# Computed Young's modulus, band gap and elastic constant C33 of crystals that contain oxygen

Here we have 18 crystals that contain oxygen. Their Young's modulus, band gap and elastic constant C33 were computed with PBEsol, using the unnamed code.

| crystal | Young's modulus (GPa) | band gap (eV) | C33 (GPa) |
|---|---|---|---|
| La2TiRuO6 (P4/mmm) | 130.43 | 0.00 | 433 |
| ZrTi5O6 (P-62m) | 344.91 | 0.00 | 425 |
| Sr2HfTaO6 (P4/mmm) | 222.77 | 0.00 | 385 |
| ScAl2GaO6 (R3) | 274.64 | 4.69 | 344 |
| Zr3GeO8 (I-42m) | 179.22 | 4.06 | 339 |
| YGaO3 (P6_3cm) | 199.31 | 3.06 | 306 |
| YAuO2 (R-3m) | 80.02 | 2.53 | 291 |
| Ba3HfSn2O9 (P-3m1) | 243.87 | 2.66 | 283 |
| LaLuAl2O6 (P-3m1) | 177.85 | 3.24 | 272 |
| ScInO3 (R-3) | 190.84 | 3.23 | 234 |
| Ba3ZrPb2O9 (P-3m1) | 190.69 | 1.07 | 224 |
| ZnCdCu2O4 (P4/mmm) | 115.44 | 0.00 | 217 |
| ThSeO (P4/nmm) | 171.33 | 0.58 | 167 |
| MgMnC2O6 (R-3) | 139.32 | 2.20 | 134 |
| CaWO4 (I4_1/a) | 85.75 | 4.09 | 129 |
| In2O3 (P-3m1) | 79.59 | 0.69 | 128 |
| NaLiNb2O6 (R3) | 100.14 | 4.05 | 100 |
| KNa2AgO2 (I4mm) | 21.51 | 1.79 | 61 |

For the Young's modulus, the extremes are ZrTi5O6 (344.91 GPa) and KNa2AgO2 (21.51 GPa). There is a clear tendency in the table for a higher elastic constant C33 to come with a higher Young's modulus. The tendency does not hold for La2TiRuO6 and Ba3HfSn2O9. The elastic constant C33 is 433 GPa for La2TiRuO6 and 283 GPa for Ba3HfSn2O9, while the Young's modulus is 130.43 GPa and 243.87 GPa respectively, so the Young's modulus of La2TiRuO6 is lower. A further counterexample: YAuO2 has a higher elastic constant C33 than ThSeO, 291 GPa compared with 167 GPa, and still its Young's modulus (80.02 GPa) is lower than that of ThSeO (171.33 GPa). Averaged over the 3 crystals that contain zirconium, the Young's modulus is 238.27 GPa, compared with 148.85 GPa for the rest.